I used CP2K with PBE to calculate the maximum atomic spin moment and gap between filled and empty levels of 18 point defects in crystals that contain germanium, and the table lists the results. All structures had first been relaxed using PBEsol.

| crystal | crystal structure | defect | max. spin moment of an atom (μB) | gap between filled and empty levels (eV) |
|---|---|---|---|---|
| SiGeO4 | C222_1 | Fe-doped, cell of 24 atoms | 3.20 | 1.0 |
| GeO2 | P4_2/mnm | Fe-doped, cell of 24 atoms | 1.69 | 0.7 |
| GeSnO4 | Cmmm | V-doped, cell of 24 atoms | 1.11 | 0.7 |
| Ge3Sn3N8 | Pm | Sn vacancy (site 1 of 3), cell of 27 atoms | 0.96 | 0.1 |
| ZrHfGe2O8 | I-4 | N-doped, cell of 24 atoms | 0.89 | 1.1 |
| HfSiGe2O8 | Cmmm | 6.25% N | 0.87 | 0.4 |
| ZrGePb2O6 | I4mm | 8.33% N | 0.86 | 0.0 |
| ZrHfTiGeO8 | I-4 | Ge vacancy, cell of 59 atoms | 0.74 | 0.5 |
| Ge2SeS | – | 25% Al, sheet | 0.72 | 0.0 |
| SiGe3O8 | C2 | 12.5% Cl | 0.64 | 0.7 |
| Mg2TiGeO6 | R3 | Au-doped, cell of 40 atoms | 0.47 | 0.6 |
| SiGe4SnN8 | C2/m | Ga-doped, cell of 28 atoms | 0.15 | 0.0 |
| Si5GeN8 | I-4 | B-doped, cell of 28 atoms | 0.13 | 0.0 |
| Ge2SiN4 | I-42d | B-doped, cell of 28 atoms | 0.13 | 0.0 |
| Ge3N4 | I-43d | Al-doped, cell of 28 atoms | 0.09 | 0.0 |
| Si5Ge6Sn | P3m1 | Ge vacancy (site 5 of 6), cell of 35 atoms | 0.00 | 0.0 |
| Si3Ge | R3m | Si vacancy (next to 3 Ge and 1 Si), +1% biaxial strain in the (0001) plane, cell of 51 atoms | 0.00 | 0.0 |
| GeSnSb2Te5 | Cm | Te vacancy (site 4 of 5), cell of 35 atoms | 0.00 | 0.0 |

The table shows a general trend of larger gaps between filled and empty levels in crystals with larger maximum atomic spin moments. Compared with SiGe3O8 with 12.5% Cl, the Sn vacancy in Ge3Sn3N8 has a larger maximum atomic spin moment, 0.96 μB against 0.64 μB. Its gap between filled and empty levels, however, is smaller: 0.1 eV for the Sn vacancy in Ge3Sn3N8 and 0.7 eV for SiGe3O8 with 12.5% Cl.